# Crystals that contain phosphorus, calculated shear modulus, transverse speed of sound and bulk modulus

For 13 crystals that contain phosphorus, the shear modulus, transverse speed of sound and bulk modulus were calculated with PET-OMat-S in UPET and are given in the table.

```
crystal     structure  shear modulus (GPa)  transverse speed of sound (km/s)  bulk modulus (GPa)
Li2FeP2Te6       P312                 12.4                              1.57                  23
In4SbPN2           Cm                 23.2                              2.00                  61
AlIn2As2P          Cm                 31.2                              2.61                  57
Al2Ga2Sb3P       Cmm2                 31.0                              2.64                  52
Ga5As2P3           Cm                 44.2                              3.14                  68
Al3In2P5          R3m                 38.8                              3.39                  72
Al6As5P            Pm                 40.4                              3.44                  70
LiNiP            Pnma                 54.5                              3.56                 104
Ta2Nb3P5        P-6m2                119.3                              3.81                 191
MoP         NiAs type                130.0                              4.23                 196
GaBP2           P-4m2                 75.8                              4.51                 110
Al6PN5             Cm                 90.1                              5.43                 156
B2PN              R3m                186.4                              7.73                 216
```

Bulk modulus ranges from 23 GPa for Li2FeP2Te6 to 216 GPa for B2PN. As a rule, a higher shear modulus goes with a higher bulk modulus, though not in every case. Ga5As2P3 goes against this: its shear modulus is higher than that of Al3In2P5 (44.2 GPa against 38.8 GPa), yet its bulk modulus is lower (68 GPa against 72 GPa). The list may include crystals that cannot be made. Such calculations do not decide this, and some entries exist only on paper.